Distance to the site's neighbours and change in volume per atom calculated for point defects in crystals that contain silicon

The table below lists the distance to the site's neighbours and change in volume per atom of 8 point defects in crystals that contain silicon. All values were calculated with PW91 in VASP.

| crystal | crystal structure | defect | mean distance to neighbours (Å) | change in volume (%) |
|---|---|---|---|---|
| SrPtSi | P2_13 | 25% Ca | 3.64 | −1.8 |
| V3Si | Pm-3n | 12.5% Zn | 2.69 | 0.6 |
| SiGe5Sn2 | P3m1 | Sb-doped, cell of 32 atoms | 2.68 | 0.5 |
| SrAlSi | P-6m2 | Sb-doped, cell of 24 atoms | 2.66 | 1.8 |
| Si4Ge7Sn | Cm | 25% P | 2.44 | 0.2 |
| SiGe | R3m | 12.5% P, +0.5% biaxial strain in the (0001) plane | 2.40 | 0.0 |
| Si7Ge | P-43m | P-doped, cell of 32 atoms | 2.35 | −1.2 |
| Si3N4 | I-43d | C-doped, cell of 28 atoms | 1.83 | 1.2 |

In this table, the change in volume per atom and the distance to the site's neighbours show no clear relation to each other. The largest change in volume per atom in the table belongs to Sb-doped SrAlSi (1.8 %), and the smallest belongs to SrPtSi with 25% Ca (−1.8 %).